Below are the volume per atom and bulk modulus of 12 crystals that contain palladium. They were calculated with EAM. The program was LAMMPS.

```
crystal	volume per atom (Å³)	bulk modulus (GPa)
AgPd (P4/mmm)	15.696	145.03
Zr3Cu4Pd (Im-3m)	15.628	128.50
Pd3Pt2 (Immm)	14.681	260.70
CoPd3 (Cu3Au type)	13.961	203.77
Co3Ni4Pd8Pt (R3m)	13.399	183.70
Co2Ni2CuPd3 (Pmm2)	12.739	155.75
FeNi4Pd2Pt (Pmm2)	12.408	168.79
FeCo2Pd (P4/mmm)	12.371	165.76
Co4Pd (Immm)	12.046	174.97
Fe2Co2NiPd (P3m1)	11.989	153.27
Co2Ni4PdPt (P2/m)	11.873	183.66
Fe5Co4Pd (P4/m)	11.684	185.92
```

In this table, the bulk modulus and the volume per atom show no clear relation. The bulk modulus ranges from 128.50 GPa for Zr3Cu4Pd to 260.70 GPa for Pd3Pt2.